### Distance to the site's neighbours, maximum gap near the Fermi level and change in volume per atom of point defects in crystals that contain carbon

This table holds calculated values of the distance to the site's neighbours, maximum gap near the Fermi level and change in volume per atom for 6 point defects in crystals that contain carbon. The calculations were done in GPAW 26.7.0 at the LDA level.

```
crystal  crystal structure                      defect  mean distance to neighbours (Å)  max. gap near the Fermi level (eV)  change in volume (%)
C                   I4/mmm   B-doped, cell of 32 atoms                             1.59                                1.91                   0.9
GeC7                 P-43m   P-doped, cell of 64 atoms                             1.72                                2.32                  -0.8
Si4SnC5                 Cm   B-doped, cell of 30 atoms                             1.93                                1.03                   1.3
SiC            zinc blende  Sn-doped, cell of 54 atoms                             2.06                                1.29                   1.7
TiGeC2              P6_3mc  In-doped, cell of 32 atoms                             2.16                                0.66                   1.9
Al4CO4              Cmc2_1                     12.5% S                             2.20                                1.81                   4.8
```

For the change in volume per atom, the two extremes are Al4CO4 with 12.5% S, at 4.8 %, and P-doped GeC7, at -0.8 %. There is a general tendency for the change in volume per atom to be larger in crystals whose distance to the site's neighbours is larger. Compare P-doped GeC7 with B-doped C. Although the distance to the site's neighbours of P-doped GeC7 (1.72 Å) is larger than that of B-doped C (1.59 Å), the change in volume per atom of P-doped GeC7 (-0.8 %) is smaller than that of B-doped C (0.9 %).